Effective electron mass and minimum direct gap across crystals that contain zinc

We calculated the effective electron mass and minimum direct gap for 11 crystals that contain zinc, using r2SCAN in the unnamed plane-wave code, and collected the results in the table that follows.

| crystal | electron mass (mₑ) | minimum direct gap (eV) |
|---|---|---|
| Zn3HgSeS3 (R3m) | 0.14 | 1.46 |
| ZnCdSe2 (P-4m2) | 0.11 | 1.30 |
| ZnCuAgGeS4 (I-4) | 0.16 | 0.73 |
| Mg2ZnCdS4 (P3m1) | 0.22 | 2.54 |
| ZnAg2SiS4 (Pmn2_1) | 0.23 | 1.85 |
| Zn3Hg3Se2S4 (P3m1) | 0.08 | 0.63 |
| ZnO (P6_3mc) | 0.18 | 1.16 |
| TiZnN2 (P3m1) | 1.73 | 1.62 |
| Zn2HgTe3 (P1) | 0.10 | 0.64 |
| Zn3HgSe4 (Cm) | 0.09 | 0.98 |
| MgZn5Te6 (Pmm2) | 0.13 | 1.90 |

The minimum direct gap and the effective electron mass go the same way on the whole, in that the larger the one, the larger the other, as a rule rather than without fail. Compare ZnCdSe2 with ZnCuAgGeS4. The minimum direct gap is larger for ZnCdSe2 (1.30 eV against 0.73 eV), but the effective electron mass of ZnCdSe2 is smaller (0.11 mₑ against 0.16 mₑ). If you run down the column, Mg2ZnCdS4 has the largest minimum direct gap at 2.54 eV, and Zn3Hg3Se2S4 has the smallest at 0.63 eV. The 4 crystals that contain mercury have a mean minimum direct gap of 0.93 eV, while the others average 1.59 eV. Calculations like these can't show whether every one of these crystals can be made, and some are known only on paper.